Crystals of two elements: calculated estimated Vickers hardness, minimum optical phonon frequency and mean nearest-neighbour distance

The table below lists the estimated Vickers hardness, minimum optical phonon frequency and mean nearest-neighbour distance of 6 crystals of two elements, calculated with SevenNet-l3i5 in SevenNet 0.13.0. The mean atomic mass column needs no calculation, since it is fixed by the formula of each crystal.

| crystal | structure | estimated Vickers hardness (GPa) | min. optical phonon at Γ (cm⁻¹) | mean nearest-neighbour distance (Å) | mean atomic mass (u) |
|---|---|---|---|---|---|
| InSb | wurtzite | 2 | 26 | 2.874 | 118.3 |
| Si5Sn3 | Pm | 4 | 62 | 2.469 | 62.1 |
| SiGe5 | P2/m | 5 | 63 | 2.444 | 65.2 |
| Si9Sn | I-4m2 | 6 | 76 | 2.399 | 37.1 |
| AlN | wurtzite | 17 | 237 | 1.901 | 20.5 |
| BN | wurtzite | 42 | 429 | 1.567 | 12.4 |

The minimum optical phonon frequency ranges from 26 cm⁻¹ for InSb to 429 cm⁻¹ for BN. The mean nearest-neighbour distance and the minimum optical phonon frequency put the crystals in opposite order, with no exception.